## Crystals of three elements: calculated elastic constant C12, Young's modulus and mean nearest-neighbour distance

We report the elastic constant C12, Young's modulus and mean nearest-neighbour distance of 8 crystals of three elements. Each value was calculated with PBEsol, as implemented in the unnamed code.

<table>
<tr><th>crystal</th><th>structure</th><th>C12 (GPa)</th><th>Young's modulus (GPa)</th><th>mean nearest-neighbour distance (Å)</th></tr>
<tr><td>TaAlIr2</td><td>P4/mmm</td><td>143.25</td><td>366</td><td>2.64</td></tr>
<tr><td>ScGaN2</td><td>P4/mmm</td><td>69.14</td><td>348</td><td>2.18</td></tr>
<tr><td>Sc3InO6</td><td>R3</td><td>157.91</td><td>202</td><td>2.06</td></tr>
<tr><td>YNiBi</td><td>half-Heusler</td><td>43.05</td><td>138</td><td>2.77</td></tr>
<tr><td>ThPd2Ge2</td><td>I4/mmm</td><td>99.24</td><td>137</td><td>2.63</td></tr>
<tr><td>Ga3As2N</td><td>P3m1</td><td>62.77</td><td>100</td><td>2.20</td></tr>
<tr><td>ZrSn3S8</td><td>R-3m</td><td>22.66</td><td>61</td><td>2.57</td></tr>
<tr><td>AgInTe2</td><td>I-42d</td><td>38.69</td><td>39</td><td>2.76</td></tr>
</table>

The elastic constant C12 spans from 22.66 GPa for ZrSn3S8 to 157.91 GPa for Sc3InO6. Where the elastic constant C12 is higher, the Young's modulus is usually higher too. The trend does not hold for Sc3InO6 and TaAlIr2. Although the elastic constant C12 of Sc3InO6 is higher (157.91 GPa compared with 143.25 GPa), its Young's modulus is lower, at 202 GPa against 366 GPa.